Using HSEsol in the unnamed code, we computed the density of states near the Fermi level, distance to the site's neighbours and change in volume per atom of 6 point defects in crystals that contain niobium. The table summarizes what came out.

| crystal | crystal structure | defect | DOS within 0.4 eV of the Fermi level (states/eV per atom) | mean distance to neighbours (Å) | change in volume (%) |
|---|---|---|---|---|---|
| NbAl3 | I4/mmm | Hg-doped, cell of 36 atoms | 0.18 | 2.8407 | 0.957 |
| NbWSi2C4 | P3m1 | B-doped, cell of 32 atoms | 0.24 | 2.0851 | 0.876 |
| Nb3Se4 | P6_3/m | Te-doped, cell of 42 atoms | 0.29 | 2.7958 | 1.397 |
| Nb2AlMo2C3 | P6_3/mmc | 25% W | 0.35 | 2.0669 | 0.069 |
| Nb4Al3 | P6/mmm | Hf-doped, cell of 28 atoms | 0.59 | 3.0570 | 0.842 |
| Nb3Pt | Pm-3n | Ni-doped, cell of 32 atoms | 0.83 | 2.8123 | -0.683 |

Of the crystals listed, Ni-doped Nb3Pt has the highest density of states near the Fermi level (0.83 states/eV per atom) and Hg-doped NbAl3 has the lowest density of states near the Fermi level (0.18 states/eV per atom). In most rows, a larger change in volume per atom is paired with a lower density of states near the Fermi level. Treat this as a tendency, not a rule. A counterexample: Te-doped Nb3Se4 (change in volume per atom 1.397 %, density of states near the Fermi level 0.29 states/eV per atom) and Hg-doped NbAl3 (change in volume per atom 0.957 %, density of states near the Fermi level 0.18 states/eV per atom). The change in volume per atom of Te-doped Nb3Se4 is larger, yet its density of states near the Fermi level is higher.